**Minimum direct gap, electron affinity and ionisation energy of films with (100) faces**

This table gives calculated values of the minimum direct gap, electron affinity and ionisation energy for 19 films with (100) faces. The calculations used PBE as implemented in VASP 6.6.1. Before these calculations, the structures were relaxed with a different method, PBEsol.

```
crystal         crystal structure             film  minimum direct gap (eV)  electron affinity (eV)  ionisation energy (eV)
TiO2(100)                P4_2/mnm           11.5 Å                    2.114                     5.5                    7.61
ZrTiO4(100)                Pmn2_1            3.9 Å                    4.217                     3.4                    7.56
Al2O3(100)                   C2/m           22.9 Å                    4.550                     2.5                    6.76
GaInO3(100)                  C2/m           19.0 Å                    1.853                     4.8                    6.63
MgSiO3(100)                  C2/m            5.2 Å                    2.977                     3.4                    6.31
ZrO2(100)                P4_2/nmc            3.6 Å                    3.659                     2.5                    6.11
InHO2(100)                 Pmn2_1            4.9 Å                    1.562                     4.5                    6.06
HfO2(100)                P4_2/nmc            3.6 Å                    3.927                     2.2                    6.06
GaInS2(100)                Pmn2_1            9.4 Å                    1.346                     4.4                    5.72
Al2GaAs3(100)               I-4m2            6.0 Å                    0.651                     5.0                    5.22
ZrHfO4(100)                  Pmmn            8.9 Å                    3.159                     2.0                    5.06
BaBiBrO2(100)                I4mm            8.1 Å                    2.127                     2.7                    4.84
GaIn2As3(100)               I-4m2            6.3 Å                    0.769                     4.6                    4.83
Si3Ge(100)                   Fmm2  7.8 Å, H-capped                    1.351                     3.5                    4.81
SiGe(100)                   I-4m2  7.8 Å, H-capped                    1.113                     3.4                    4.56
Al2GaInN4(100)                I-4            4.6 Å                    0.912                     3.4                    4.30
SrZnNF(100)                P4/nmm            5.5 Å                    0.806                     2.7                    3.46
RbNaLi2O2(100)             Pmn2_1            6.9 Å                    1.441                     1.5                    2.91
CsRbO2(100)                  Imm2           10.5 Å                    0.889                     1.1                    1.97
```

- Among these crystals, the minimum direct gap is largest for Al2O3(100) and smallest for Al2GaAs3(100), at 4.550 eV and 0.651 eV respectively.
- The minimum direct gap generally follows the ionisation energy. A higher ionisation energy usually comes with a larger minimum direct gap, though not in every case.
- Al2GaAs3(100) and RbNaLi2O2(100) go against this tendency. The ionisation energy of Al2GaAs3(100) is higher (5.22 eV against 2.91 eV), while its minimum direct gap is smaller: 0.651 eV against 1.441 eV.
- TiO2(100) and HfO2(100) also go against the trend. TiO2(100) has the higher ionisation energy of the two, 7.61 eV against 6.06 eV, and still its minimum direct gap is smaller, with 2.114 eV for TiO2(100) and 3.927 eV for HfO2(100).